Computed mean nearest-neighbour distance, surface energy and work function of films with (010) faces that contain germanium

For 9 films with (010) faces that contain germanium, we calculated the mean nearest-neighbour distance, surface energy and work function with PBE in GPAW, and the results are collected below.

| crystal | crystal structure | film | mean nearest-neighbour distance (Å) | surface energy (J/m²) | work function (eV) |
|---|---|---|---|---|---|
| W3Si5Ge(010) | Imm2 | 9.8 Å | 2.58 | 2.711 | 4.858 |
| W2Si3Ge(010) | Amm2 | 9.2 Å | 2.54 | 2.059 | 4.366 |
| W3Si4Ge2(010) | Fmm2 | 13.9 Å | 2.57 | 1.894 | 4.332 |
| MoGe2(010) | Pnma | 7.0 Å | 2.57 | 1.723 | 4.503 |
| PdPtSiGe(010) | Pmc2_1 | 18.5 Å | 2.45 | 1.634 | 4.665 |
| MoSiGe(010) | Cmmm | 8.1 Å | 2.56 | 1.603 | 4.355 |
| NiGe(010) | Pnma | 5.2 Å | 2.33 | 1.380 | 4.449 |
| TiPtSiGe(010) | Pmc2_1 | 13.1 Å | 2.51 | 1.356 | 4.764 |
| Pt2SiGe(010) | P2_1/m | 3.7 Å | 2.46 | 0.874 | 4.860 |

W3Si5Ge(010) has the highest surface energy in the table, at 2.711 J/m², while Pt2SiGe(010) has the lowest surface energy, at 0.874 J/m². There is a general tendency here: where the surface energy is higher, the mean nearest-neighbour distance is usually larger as well. This does not hold for W2Si3Ge(010) and MoGe2(010). The surface energy of W2Si3Ge(010) is higher (2.059 J/m² against 1.723 J/m²), but its mean nearest-neighbour distance of 2.54 Å is smaller than the 2.57 Å of MoGe2(010). The mean surface energy is 2.221 J/m² for the 3 crystals that contain tungsten and 1.428 J/m² for all the others.